## Overview of surface energy, band gap and density of states near the Fermi level for films with (11-20) faces that contain sulfur

The table below gives the surface energy, band gap and density of states near the Fermi level of 7 films with (11-20) faces that contain sulfur, all calculated with PBEsol in the unnamed plane-wave code.

\begin{tabular}{lrrrrr}
\hline
crystal & crystal structure & film & surface energy (J/m²) & band gap (eV) & DOS within 0.2 eV of the Fermi level (states/eV per atom) \\
\hline
NiS(11-20) & R3m & 14.1 Å & 0.811 & 0.000 & 0.424 \\
Ti2SeS(11-20) & P-6m2 & 6.6 Å & 1.236 & 0.000 & 0.766 \\
Sc3S2(11-20) & R-3m & 3.6 Å & 1.275 & 0.000 & 1.464 \\
NbS(11-20) & NiAs type & 9.8 Å & 1.357 & 0.000 & 0.752 \\
Zr2S(11-20) & CdI2 type & 3.5 Å & 1.754 & 0.000 & 1.755 \\
Ta2CS(11-20) & R-3m & 4.9 Å & 2.168 & 0.000 & 0.528 \\
Zr2CS(11-20) & P6\_3/mmc & 5.1 Å & 2.432 & 0.000 & 0.470 \\
\hline
\end{tabular}

Of all the crystals here, Zr2CS(11-20) has the highest surface energy (2.432 J/m²) and NiS(11-20) the lowest (0.811 J/m²). Comparing density of states near the Fermi level with surface energy across these crystals, I find no recognisable pattern.